Gathered in the table are 9 crystals that contain manganese, together with their band gap and maximum atomic spin moment as calculated with VASP using HSEsol. Structural relaxation preceded the calculations and was performed with PBE. The column of mean atomic masses derives from the formulas and not from the calculations.

```
crystal,structure,mean atomic mass (u),band gap (eV),max. spin moment of an atom (μB)
MnCdTe2,P-3m1,106,0.00,4.47
MnGeN2,P3m1,39,0.00,4.25
MnZnCd2Te4,Cm,107,1.44,4.50
MgMnTe2,Pmn2_1,84,2.28,4.51
Mn2CdO4,Fddd,41,2.85,3.76
Na2MgMn3O8,R-3m,26,2.88,3.09
CaMn2O4,Fddd,31,3.76,3.72
MnCO3,R-3c,23,5.36,4.61
Li6MnCl8,Fm-3m,25,5.38,4.54
```

The maximum atomic spin moments do not follow the band gaps in any recognisable way across these crystals. Those 4 crystals in the table that contain oxygen show a mean maximum atomic spin moment of 3.79 μB, the rest one of 4.45 μB.